Table of transverse speed of sound, band gap and maximum zone-centre phonon frequency without LO shift for crystals that contain lead

For 6 crystals that contain lead, the transverse speed of sound, band gap and maximum zone-centre phonon frequency without LO shift were calculated with BEEF-vdW, using VASP, and are given in the following table.

| crystal | structure | transverse speed of sound (km/s) | band gap (eV) | max. phonon at Γ, no LO shift (cm⁻¹) |
|---|---|---|---|---|
| Fe2CoPb | F-43m | 1.9 | 0.00 | 205 |
| FeCo2Pb | Heusler | 2.0 | 0.00 | 189 |
| MgSnPbTe3 | P3m1 | 1.8 | 0.27 | 189 |
| MgSnPbS3 | P3m1 | 2.4 | 0.44 | 274 |
| Sr2PbO4 | I4/mmm | 2.8 | 1.18 | 582 |
| NbAlPb2O6 | Fm-3m | 3.2 | 2.67 | 768 |

Crystals with a higher transverse speed of sound tend to have a higher maximum zone-centre phonon frequency without LO shift as well. A counterexample is provided by FeCo2Pb and Fe2CoPb. The transverse speed of sound is 2.0 km/s for FeCo2Pb and 1.9 km/s for Fe2CoPb, so that of FeCo2Pb is higher. The maximum zone-centre phonon frequency without LO shift is 189 cm⁻¹ for FeCo2Pb and 205 cm⁻¹ for Fe2CoPb, so that of FeCo2Pb is lower. Of all crystals listed, NbAlPb2O6 has the highest transverse speed of sound (3.2 km/s) and MgSnPbTe3 the lowest (1.8 km/s).